**Crystals of space group P4/mmm: calculated densities of states near the Fermi level**

Using CP2K 2026.2 at the PBE level, we have calculated the densities of states near the Fermi level of 13 crystals of space group P4/mmm. The results are collected in the table below. All structures had been optimised with LDA before the present calculations. Values of the mean atomic mass are derived from the formula rather than from the calculations.

```
crystal	mean atomic mass (u)	DOS within 0.2 eV of the Fermi level (states/eV per atom)
HfTi2Fe	82.52	1.029
Mn6ZnCuN2	48.66	0.860
NaMn6ZnN2	44.60	0.750
TiCrCN	31.47	0.516
K2TaBiS6	66.05	0.508
SrNbTeO2	68.02	0.398
Fe2SnPbO6	53.36	0.396
Ag3Pd2	107.29	0.299
SrNbSO2	48.92	0.258
La2AlFeO6	45.66	0.248
Zn3Pd2	81.80	0.232
SrFe2PbO6	50.25	0.222
InPb2AsO6	70.01	0.043
```

Comparison of the density of states near the Fermi level with the mean atomic mass reveals no consistent trend across these crystals.

The synthesisability of all these crystals cannot be assessed from such calculations, and certain of them are known only as hypothetical structures.